**Films that contain selenium: calculated ionisation energy, surface energy, mean nearest-neighbour distance and band gap**

Each row of the table below is one of 12 films that contain selenium. The columns give the ionisation energy, surface energy, mean nearest-neighbour distance and band gap, which we calculated with PBEsol in VASP 6.6.1.

```
crystal            crystal structure    film  ionisation energy (eV)  surface energy (J/m²)  mean nearest-neighbour distance (Å)  band gap (eV)
Ge2TeSe(11-20)                   R3m   8.1 Å                    4.72                  0.318                                 2.65          0.570
BiSbSe3(100)                    Pnma   5.8 Å                    5.34                  0.124                                 2.69          0.858
InAgSe2(110)                   I-42d  10.7 Å                    5.62                  0.328                                 2.56          0.931
SrMgSe2(110)                  P4/mmm  14.8 Å                    4.44                  0.234                                 2.82          0.972
Pb5Te4Se(11-20)                 R-3m   4.5 Å                    4.71                  0.264                                 2.96          1.099
Cd5Te2SeS2(11-20)                R3m   6.5 Å                    5.53                  0.308                                 2.56          1.509
Pb5Se2S3(11-20)                 R-3m   4.2 Å                    4.82                  0.266                                 2.73          1.648
ZnCd3Se2S2(11-20)                R3m   6.2 Å                    5.80                  0.358                                 2.45          1.726
ZnCdSeS(010)                  Pmc2_1   7.0 Å                    5.77                  0.378                                 2.39          1.758
Mg3Se2S(100)                   I-4m2   6.2 Å                    5.89                  0.565                                 2.46          2.609
BaSeO3(010)                   P2_1/m   8.5 Å                    6.01                  0.495                                 1.90          3.528
KSeCN(010)                      Pbcm  16.7 Å                    5.56                  0.178                                 1.76          3.607
```

When we sorted the crystals by mean nearest-neighbour distance, the ionisation energy mostly went the other way: where the mean nearest-neighbour distance was larger, the ionisation energy was usually lower. The trend did not hold for every pair. Mg3Se2S(100) had the larger mean nearest-neighbour distance (2.46 Å against 1.76 Å), yet its ionisation energy (5.89 eV) was higher than that of KSeCN(010) (5.56 eV).

We split the table into two groups. The 3 crystals that contain tellurium had a mean ionisation energy of 4.99 eV, and the rest had a mean of 5.47 eV. Of all the crystals, BaSeO3(010) had the highest ionisation energy (6.01 eV), while SrMgSe2(110) had the lowest (4.44 eV).